Density of states near the Fermi level and degree of spin polarisation near the Fermi level of crystals that contain manganese: calculated values

The table lists the density of states near the Fermi level and degree of spin polarisation near the Fermi level of 15 crystals that contain manganese, calculated with LDA in Quantum ESPRESSO 7.5. The crystal structures were relaxed beforehand with a different method, PBE. The mean atomic mass is given for reference. It comes from the formula, not from the calculations.

| crystal | structure | DOS within 0.2 eV of the Fermi level (states/eV per atom) | mean atomic mass (u) | degree of spin polarisation (%) |
|---|---|---|---|---|
| LaMnO3 | cubic perovskite | 0.24 | 48.4 | 26.9 |
| MnCrB8 | P2/m | 0.26 | 19.3 | 28.8 |
| MnMoP2 | P-3m1 | 0.52 | 53.2 | 2.9 |
| MnMoB2 | I4_1md | 0.53 | 43.1 | 12.4 |
| Sr2MnPtO6 | P4/mmm | 0.61 | 52.1 | 24.8 |
| Mn2AlB2 | Cmmm | 0.62 | 31.7 | 18.3 |
| CaMnSi | P4/nmm | 0.76 | 41.0 | 4.8 |
| MnFeNi6 | P4/mmm | 0.79 | 57.9 | 35.8 |
| Mn3SnC | Pm-3m | 0.83 | 59.1 | 36.9 |
| MnSi | P2_13 | 0.85 | 41.5 | 22.5 |
| MnCoB2 | Amm2 | 0.86 | 33.9 | 11.7 |
| Mn6Hg2CN | P4/mmm | 1.05 | 75.7 | 13.1 |
| Mn6Cd2CN | P4/mmm | 1.08 | 58.0 | 6.5 |
| MnCoPd3Pt3 | Pmm2 | 1.34 | 127.3 | 38.8 |
| MnCoPdPt | P4mm | 1.49 | 103.8 | 16.2 |

The extremes of degree of spin polarisation near the Fermi level are 38.8 % for MnCoPd3Pt3 and 2.9 % for MnMoP2. For these crystals, the mean atomic mass is not a useful indicator of the degree of spin polarisation near the Fermi level. With a mean atomic mass of 41.0 u for CaMnSi and 41.5 u for MnSi, the two are almost equal in mean atomic mass. Their degree of spin polarisation near the Fermi level, at 4.8 % and 22.5 %, is not.